Unnamed-code calculations at the PBE level were carried out for 15 crystals of space group C2/m, and the resulting density and volume per atom are tabulated below. Mean atomic masses are obtained from the formulas alone and were not calculated.

```
crystal   density (g/cm³)  mean atomic mass (u)  volume per atom (Å³)
Cs                    1.9                   133                115.62
Ba                    3.5                   137                 64.53
Hf3SnTe8              6.6                   140                 34.98
Bi                   11.0                   209                 31.50
Tl                   10.9                   204                 31.21
Y2GeS4                3.6                    54                 24.62
Cd                    8.0                   112                 23.29
Y4S3N2                4.1                    53                 21.34
Mg2Si3                2.3                    27                 19.33
Al5P2                 2.5                    28                 18.47
Mg3ZrN2               3.3                    32                 16.26
Ta2Al5                7.2                    71                 16.26
TiSi2                 3.9                    35                 14.83
TaH4                  4.7                    37                 13.16
Zn3H                  6.5                    49                 12.56
```

Of all entries, the volume per atom is largest for Cs (115.62 Å³) and smallest for Zn3H (12.56 Å³). Crystals with a larger volume per atom tend to have a higher mean atomic mass as well. Against this trend, the mean atomic mass of Mg2Si3 (27 u) is lower than that of Zn3H (49 u), even though the volume per atom of Mg2Si3 (19.33 Å³) is larger than that of Zn3H (12.56 Å³).